**Bulk modulus, Young's modulus and transverse speed of sound of crystals that contain arsenic**

This table holds bulk modulus, Young's modulus and transverse speed of sound for 10 crystals that contain arsenic. The values come from PBEsol calculations in the unnamed plane-wave code. Whether every crystal listed can be made is not settled by these calculations. Some are known only on paper.

```
crystal      structure  bulk modulus (GPa)  Young's modulus (GPa)  transverse speed of sound (km/s)
CuSiAsS            R3m                86.6                    109                               3.1
Al3GaInAs5         R3m                67.6                     94                               2.9
GaIn4Sb3As2         Cm                48.4                     61                               2.1
ZnCd3As8          C222                47.2                     58                               1.9
AlTlAsP           Pmm2                63.4                     80                               2.3
Th2AsIO2          P4mm                43.1                    101                               2.2
Sr2Au2AsP        P-6m2                68.1                     99                               2.2
RbGe2AsBr2       P-6m2                36.1                     43                               1.9
AlIn2BiAs2          Cm                51.3                     62                               2.0
Al2Ga3InAs6       C222                67.6                     97                               2.8
```

CuSiAsS has the highest Young's modulus in the table (109 GPa), and RbGe2AsBr2 has the lowest (43 GPa). As a rule, a higher transverse speed of sound goes with a higher Young's modulus in this table. Compare Al3GaInAs5 and Th2AsIO2: the transverse speed of sound is 2.9 km/s against 2.2 km/s, the Young's modulus 94 GPa against 101 GPa, so Al3GaInAs5 combines a higher transverse speed of sound with a Young's modulus that is lower.